Table of minimum direct gaps for crystals that contain carbon

Here we collect calculated minimum direct gaps for 9 crystals that contain carbon. The calculations used revPBE and were run in FLEUR MaX-R8.1. All structures used here were first relaxed with PBEsol. No calculation was needed for the mean atomic mass, since it follows from the formula.

```
crystal   structure  mean atomic mass (u)  minimum direct gap (eV)
TiSiC2        P-4m2                 24.99                     0.32
ZrSiC2       P6_3mc                 35.83                     0.92
LiCuB2C2      P-3m1                 19.35                     1.05
TiSiC2         P3m1                 24.99                     1.08
GeSnCO          R3m                 54.84                     1.65
Si2SnC3       I-4m2                 35.15                     1.75
SiC3          P-4m2                 16.03                     1.77
Si4SnC5        P3m1                 29.11                     2.56
SiC          P6_3mc                 20.05                     3.36
```

The minimum direct gap and the mean atomic mass do not appear to be related in any clear way for these crystals.